## Net spin moment per atom and work function of films with (11-20) faces

We calculated the net spin moment per atom and work function of 8 films with (11-20) faces with r2SCAN, using VASP 6.6.1. The results are given in the table. The structures used here had been relaxed with PBEsol.

\begin{tabular}{lrrrr}
\hline
crystal & crystal structure & film & net moment per atom (μB) & work function (eV) \\
\hline
CoNi(11-20) & WC type & 6.1 Å & 1.35 & 4.39 \\
FeNi(11-20) & WC type & 4.9 Å & 1.89 & 4.23 \\
CoRh(11-20) & R-3m & 7.8 Å & 1.38 & 4.39 \\
Cr2SbTe(11-20) & P-6m2 & 8.0 Å & 1.75 & 4.56 \\
FeNiPt(11-20) & P3m1 & 6.6 Å & 1.42 & 4.57 \\
CrTe(11-20) & NiAs type & 4.0 Å & 2.00 & 4.45 \\
SrMn2P2(11-20) & P-3m1 & 3.8 Å & 1.43 & 2.92 \\
MnSb(11-20) & NiAs type & 4.0 Å & 1.69 & 4.56 \\
\hline
\end{tabular}

The work function shows no clear trend with the net spin moment per atom. The net spin moment per atom of FeNiPt(11-20) (1.42 μB) is close to that of SrMn2P2(11-20) (1.43 μB). The work function, however, is 4.57 eV for FeNiPt(11-20) and 2.92 eV for SrMn2P2(11-20).